Scope: 12 chlorine vacancies in crystals that contain chlorine. Quantities: gap between filled and empty levels and maximum atomic spin moment. All were calculated with r2SCAN in GPAW.

```
crystal     crystal structure                                       defect  gap between filled and empty levels (eV)  max. spin moment of an atom (μB)
CdCl2                       –          Cl vacancy, sheet, cell of 35 atoms                                      0.80                              0.05
AlCl3                       –          Cl vacancy, sheet, cell of 31 atoms                                      1.82                              0.09
Li6VCl8                 Fm-3m   Cl vacancy (5-fold site), cell of 29 atoms                                      1.43                              2.78
Ca3AsCl3                Pm-3m                 Cl vacancy, cell of 27 atoms                                      0.82                              0.02
Rb2ZnNiCl6              P-3m1                 Cl vacancy, cell of 29 atoms                                      0.02                              1.58
CsRbICl                  P4mm                 Cl vacancy, cell of 31 atoms                                      0.27                              0.01
BaCl2                    Pnma  Cl vacancy (12-fold site), cell of 23 atoms                                      0.87                              0.02
PbCl2                fluorite                 Cl vacancy, cell of 23 atoms                                      0.11                              0.04
K2BrCl                 P4/mmm                 Cl vacancy, cell of 31 atoms                                      0.52                              0.01
SrCl2                fluorite                 Cl vacancy, cell of 23 atoms                                      0.85                              0.02
Na3BrCl2               I4/mmm                 Cl vacancy, cell of 29 atoms                                      0.59                              0.02
RbNiCl3              P6_3/mmc                 Cl vacancy, cell of 29 atoms                                      0.55                              1.61
```

Knowing the maximum atomic spin moment of a crystal in this table does not help predict its gap between filled and empty levels.